Calculated mean nearest-neighbour distance, minimum direct gap and effective hole mass of crystals that contain sulfur

For 7 crystals that contain sulfur, the mean nearest-neighbour distance, minimum direct gap and effective hole mass are given in the following table. The values were obtained from calculations with vdW-DF-cx in SIESTA. The column of mean atomic mass was not produced by the calculations. It is simply worked out from the formula.

| crystal | structure | mean atomic mass (u) | mean nearest-neighbour distance (Å) | minimum direct gap (eV) | hole mass (mₑ) |
|---|---|---|---|---|---|
| MgZn3S4 | P3m1 | 43.59 | 2.3668 | 2.3 | 0.49 |
| Mg2ZnCdS4 | Cm | 44.33 | 2.4258 | 2.2 | 0.48 |
| LaYAl2S6 | R32 | 47.41 | 2.4656 | 1.3 | 0.44 |
| Sb4SeS5 | P2_1/m | 72.63 | 2.6181 | 0.9 | 1.07 |
| Ag3SI | R3 | 96.51 | 2.6238 | 1.1 | 0.88 |
| WSeS | Cm | 98.29 | 2.4594 | 1.4 | 0.77 |
| W4Te3S5 | Pm | 106.54 | 2.5018 | 1.2 | 0.77 |

When the crystals are compared in pairs, the one with the larger mean nearest-neighbour distance usually has the smaller minimum direct gap. Not all crystals follow the trend, as Ag3SI and Sb4SeS5 show. The mean nearest-neighbour distance is larger for Ag3SI (2.6238 Å versus 2.6181 Å), but the minimum direct gap of Ag3SI, 1.1 eV, is larger than that of Sb4SeS5, 0.9 eV. The mean nearest-neighbour distance ranges from 2.3668 Å for MgZn3S4 to 2.6238 Å for Ag3SI.